# Table of density, minimum direct gap and mean nearest-neighbour distance for crystals that contain cadmium

The density, minimum direct gap and mean nearest-neighbour distance in this table rest on calculations with HSE06 in the unnamed code and cover 10 crystals that contain cadmium. Unlike the other columns, the mean atomic mass follows directly from the formula, not from the calculations.

```
crystal     structure  density (g/cm³)  minimum direct gap (eV)  mean nearest-neighbour distance (Å)  mean atomic mass (u)
Lu2CdSiO6         R-3             8.44                      5.4                                1.924                 58.64
CdPb5S6          C2/m             7.25                      1.4                                2.828                111.73
CdSnO3            R-3             7.14                      2.9                                2.082                 55.82
CdGeO3            R-3             6.84                      3.5                                1.946                 46.61
CdSiO3            R-3             6.07                      4.3                                1.863                 37.70
Cd4HgTe4Se        R3m             6.05                      0.8                                2.784                123.96
Zn3CdSe4           Cm             5.27                      2.0                                2.491                 78.05
Cd2Sn2AsP3         C2             5.00                      0.9                                2.546                 78.76
Mg2Cd3Se5       I-4m2             4.65                      2.2                                2.612                 78.07
Cd2Si2AsP3         C2             4.26                      1.9                                2.345                 56.10
```

No crystal here exceeds CdPb5S6 in mean nearest-neighbour distance (2.828 Å), and none falls below CdSiO3 (1.863 Å). The mean atomic mass and the mean nearest-neighbour distance mostly rise together: a higher mean atomic mass usually comes with a larger mean nearest-neighbour distance.

Compared with CdSnO3, Lu2CdSiO6 has a higher mean atomic mass (58.64 u against 55.82 u) and still a mean nearest-neighbour distance that is smaller (1.924 Å against 2.082 Å). The mean nearest-neighbour distance climbs steadily along CdSiO3 1.863 Å, CdGeO3 1.946 Å, CdSnO3 2.082 Å, where a single element descends its group.